The following table contains calculated gap between filled and empty levels and maximum atomic spin moment for 13 point defects in crystals that contain indium. All calculations used r2SCAN+rVV10 and were run in the unnamed plane-wave code. Structural relaxation had been carried out with r2SCAN before the present calculations.

```
crystal       crystal structure                                      defect  gap between filled and empty levels (eV)  max. spin moment of an atom (μB)
GaInP2                   Pmn2_1                  Fe-doped, cell of 32 atoms                                     0.504                              3.47
InCuSe2                   I-42d                                      25% Fe                                     0.000                              2.90
In2O3                      Pbca  In vacancy (site 1 of 2), cell of 39 atoms                                     0.133                              0.78
Al2GaInN4                 P-42m                In vacancy, cell of 63 atoms                                     0.744                              0.50
AgInTe2                   I-42d                  Bi-doped, cell of 32 atoms                                     0.117                              0.30
Ga3InN4                  P6_3mc            N interstitial, cell of 49 atoms                                     0.516                              0.25
MgIn4HgS8                 F-43m                  Au-doped, cell of 56 atoms                                     0.000                              0.19
AlGa2In3N6                   Cm                  Cd-doped, cell of 36 atoms                                     0.000                              0.18
MgGaInO4                    R3m                  Cd-doped, cell of 28 atoms                                     0.000                              0.17
GaInCu2O4                  Pmma                  Hg-doped, cell of 32 atoms                                     0.000                              0.11
InBi2SbTe4S2                  –           Mg-doped, sheet, cell of 20 atoms                                     0.000                              0.10
GaInSe2                       –           Zn-doped, sheet, cell of 32 atoms                                     0.164                              0.08
ScInSi2O7                    C2           In interstitial, cell of 34 atoms                                     0.646                              0.08
```

Within this set, the maximum atomic spin moment shows no systematic dependence on the gap between filled and empty levels.